### Effective electron mass and band gap in a set of crystals that contain yttrium

For 8 crystals that contain yttrium, I computed the effective electron mass and band gap with CP2K 2026.2 at the PBE level, and the results are collected in the following table. I took the structures from an earlier relaxation with r2SCAN.

| crystal | electron mass (mₑ) | band gap (eV) |
|---|---|---|
| LaLuYAlO6 (R3) | 0.565 | 4.02 |
| YAlO3 (Cm) | 0.724 | 2.24 |
| Y2Mg3P4 (P-43m) | 0.413 | 1.45 |
| YScInN3 (Pm) | 0.467 | 1.19 |
| YSc2Al3N6 (Cm) | 0.540 | 1.05 |
| YScSi2O7 (C2/c) | 2.916 | 4.42 |
| Y2SiSnO7 (Cm) | 0.526 | 3.85 |
| YSc2In2N5 (Cmmm) | 0.130 | 0.58 |

Among these crystals, the effective electron mass reaches its maximum of 2.916 mₑ for YScSi2O7 and its minimum of 0.130 mₑ for YSc2In2N5. As a tendency, the effective electron mass and the band gap rise together: the crystals whose effective electron mass is larger are mostly those whose band gap is larger. YSc2Al3N6 does not fit this tendency: its effective electron mass is larger than that of Y2Mg3P4 (0.540 mₑ against 0.413 mₑ), yet its band gap is smaller (1.05 eV against 1.45 eV).